Comparison of crystals of space group R32 by calculated degree of spin polarisation near the Fermi level and maximum atomic spin moment

Listed below are the degree of spin polarisation near the Fermi level and maximum atomic spin moment of 6 crystals of space group R32, as calculated with revTPSS in VASP. The geometries used here had been obtained beforehand by relaxation with PBEsol. No calculation is required for the mean atomic mass, which is determined by the formula.

| crystal | degree of spin polarisation (%) | max. spin moment of an atom (μB) | mean atomic mass (u) |
|---|---|---|---|
| LaRu2BiO6 | 84.86 | 0.76 | 64.60 |
| CaHfFe2O6 | 70.53 | 2.61 | 42.63 |
| HfFe2PbO6 | 71.96 | 2.67 | 59.34 |
| BaHfFe2O6 | 51.38 | 2.76 | 52.35 |
| SrLaFe2O6 | 49.36 | 2.78 | 43.42 |
| LaFe2PbO6 | 49.23 | 2.80 | 55.38 |

Values of the degree of spin polarisation near the Fermi level range from 49.23 % for LaFe2PbO6 to 84.86 % for LaRu2BiO6. Across the table, a higher degree of spin polarisation near the Fermi level mostly coincides with a smaller maximum atomic spin moment. One deviation is seen for HfFe2PbO6 compared with CaHfFe2O6: the degree of spin polarisation near the Fermi level is higher for HfFe2PbO6 (71.96 %) than for CaHfFe2O6 (70.53 %), whereas the maximum atomic spin moment of HfFe2PbO6 (2.67 μB) is larger than that of CaHfFe2O6 (2.61 μB).